# A table of distance to the site's neighbours and change in volume per atom for point defects in crystals that contain silicon

Here we have 10 point defects in crystals that contain silicon, and for each one the table lists the distance to the site's neighbours and change in volume per atom, all calculated with SevenNet-l3i5+D3(BJ) in SevenNet 0.13.0.

```
crystal,crystal structure,defect,mean distance to neighbours (Å),change in volume (%)
SiSe2,Ibam,25% Cl,2.642,7.96
SiGeO4,P2_1,"F-doped, cell of 24 atoms",2.105,6.82
Si2GeN4,P2_1/m,25% Sb,2.044,6.27
SiC,P6_3mc,"P-doped, cell of 32 atoms",2.166,3.56
Si2SnC3,Imm2,"P-doped, cell of 30 atoms",2.197,3.42
CoSi,P2_13,6.25% Al,2.563,1.86
Si3SnO8,Cmmm,6.25% N,1.826,1.20
Hf2SiSnO8,I-4m2,"Zr-doped, cell of 24 atoms",2.082,0.69
SrSiO3,cubic perovskite,"Bi-doped, cell of 40 atoms",2.560,0.45
In2SiGeO7,Cm,25% Mg,2.127,-1.66
```

Of all the crystals here, SiSe2 with 25% Cl gives the largest distance to the site's neighbours, 2.642 Å, and Si3SnO8 with 6.25% N the smallest distance to the site's neighbours, 1.826 Å. Here the distance to the site's neighbours doesn't say much about the change in volume per atom, and the two don't line up in any clear way. In distance to the site's neighbours, F-doped SiGeO4 and In2SiGeO7 with 25% Mg are almost level, 2.105 Å against 2.127 Å. In change in volume per atom they are clearly apart, 6.82 % against −1.66 %. Averaging the distance to the site's neighbours over the 3 crystals that contain tin gives 2.035 Å. Over the others it gives 2.315 Å.